This table holds maximum atomic spin moment and formation energy of 16 crystals that contain yttrium. None of it is measured. I calculated everything with PBE+U in VASP. The mean atomic mass follows from the formula alone.

```
crystal             max. spin moment of an atom (μB)  formation energy (eV/atom)  mean atomic mass (u)
YNi3B4O12 (R32)                                 1.64                       -2.27                    25
YNi2F8 (I-42m)                                  1.99                       -2.89                    33
CaYCr2O6 (Pmn2_1)                               2.61                       -2.91                    33
YV3AgO8 (P3m1)                                  1.05                       -2.39                    37
Y2TiNiO6 (P2_1/c)                               1.77                       -3.35                    38
YCr2AgO6 (Pmn2_1)                               2.77                       -2.22                    40
YCrTeO6 (P-31c)                                 2.92                       -2.55                    40
Rb3YV2O8 (P-3m1)                                0.00                       -2.73                    41
BaYCr2O6 (P-1)                                  2.87                       -2.84                    43
Sr6Y2Fe4O15 (C2)                                4.18                       -2.80                    43
YV3HgO8 (Cmc2_1)                                1.87                       -2.48                    44
Sr4Y2Fe2O9 (Fmmm)                               3.68                       -2.89                    46
Ba4Y2Co6O13 (Fmmm)                              2.59                       -2.34                    52
EuYMg2Ni8 (R3m)                                 6.67                       -0.26                    63
GdY2GaNi3 (Cmcm)                                6.95                       -0.51                    83
Eu2Y4FeCu (Pmc2_1)                              6.80                        0.06                    97
```

The maximum atomic spin moment ranges from 0.00 μB for Rb3YV2O8 to 6.95 μB for GdY2GaNi3. The maximum atomic spin moment and the mean atomic mass tend to rise together in this table. Compare CaYCr2O6 and Rb3YV2O8. The maximum atomic spin moment of CaYCr2O6 is larger (2.61 μB against 0.00 μB), but its mean atomic mass, 33 u, is lower than that of Rb3YV2O8, 41 u. Compare EuYMg2Ni8 and Eu2Y4FeCu: maximum atomic spin moment 6.67 μB and 6.80 μB, nearly equal. Mean atomic mass 63 u and 97 u, clearly apart. Averaged over the 12 crystals that contain oxygen, the maximum atomic spin moment is 2.33 μB. For the others it is 5.60 μB.